The table lists the substitution energy, distance to the site's neighbours and change in volume per atom of 11 indium-doped crystals, as calculated at the SevenNet-l3i5 level with SevenNet.

\begin{tabular}{lrrrrr}
\hline
crystal & crystal structure & defect & substitution energy (eV) & mean distance to neighbours (Å) & change in volume (\%) \\
\hline
Cr2CuSe4 & spinel & In-doped, cell of 28 atoms & -0.47 & 2.600 & 4.3 \\
Mg3ZnO4 & C2/m & In-doped, cell of 32 atoms & 2.03 & 2.221 & 3.5 \\
AlN & rock salt & In-doped, cell of 54 atoms & 5.32 & 2.165 & 2.4 \\
Zn3Al2S6 & R3 & In-doped, cell of 33 atoms & 0.88 & 2.519 & 2.2 \\
RuSi & CsCl type & In-doped, cell of 32 atoms & 2.24 & 2.660 & 2.1 \\
ScTiN2 & Pmmn & In-doped, cell of 32 atoms & 5.00 & 2.248 & 1.8 \\
MgGaNi2 & Heusler & In-doped, cell of 32 atoms & 0.55 & 2.608 & 1.2 \\
Zr3SiGe2N8 & Imm2 & In-doped, cell of 28 atoms & 4.63 & 2.255 & 0.8 \\
ScAlO3 & R32 & In-doped, cell of 40 atoms & 4.98 & 2.186 & 0.6 \\
Si2Sn & Cm & In-doped, cell of 36 atoms & 0.15 & 2.670 & 0.2 \\
Cu2ZnSnS4 & I-4 & In-doped, cell of 32 atoms & -0.32 & 2.493 & 0.0 \\
\hline
\end{tabular}

The extremes of the substitution energy are given by In-doped AlN with 5.32 eV at the upper end and by In-doped Cr2CuSe4 with −0.47 eV at the lower end. A tendency is observed for the distance to the site's neighbours to be smaller where the substitution energy is higher. Not every pair fits. For In-doped RuSi the substitution energy is 2.24 eV and the distance to the site's neighbours is 2.660 Å. For In-doped Cu2ZnSnS4 they are −0.32 eV and 2.493 Å. The distance to the site's neighbours of In-doped RuSi is larger, although its substitution energy is higher. The 3 crystals that contain nitrogen have a mean substitution energy of 4.98 eV, while the mean for the others is 1.26 eV. Neutral defects are considered, with energies referred to exchange of atoms with the pure elements.